Overview of band gap, volume per atom and density in crystals of space group Cmcm

Calculated with PBE in the unnamed code, the band gap, volume per atom and density of 9 crystals of space group Cmcm are collected in the table below. Mean atomic masses in the table follow from the formulas and are not results of the calculations. PBE usually gives volumes slightly larger than measured, and so densities slightly too low.

| crystal | mean atomic mass (u) | band gap (eV) | volume per atom (Å³) | density (g/cm³) |
|---|---|---|---|---|
| In2SiS5 | 52.3 | 0.45 | 23.47 | 3.70 |
| SrO | 51.8 | 2.26 | 19.56 | 4.40 |
| Cu4Sn3 | 87.2 | 0.00 | 18.02 | 8.03 |
| SnBi2O5 | 77.1 | 1.93 | 17.43 | 7.34 |
| W3C | 140.9 | 0.00 | 13.98 | 16.74 |
| VSi2 | 35.7 | 0.00 | 13.17 | 4.50 |
| Cr | 52.0 | 0.00 | 11.83 | 7.30 |
| BeH2 | 3.7 | 6.08 | 11.56 | 0.53 |
| AlB2N3 | 15.1 | 3.47 | 10.81 | 2.32 |

The table shows a tendency for a larger band gap to go along with a lower density. One exception is SnBi2O5: its band gap is larger than that of VSi2 (1.93 eV against 0.00 eV), yet its density is higher (7.34 g/cm³ against 4.50 g/cm³).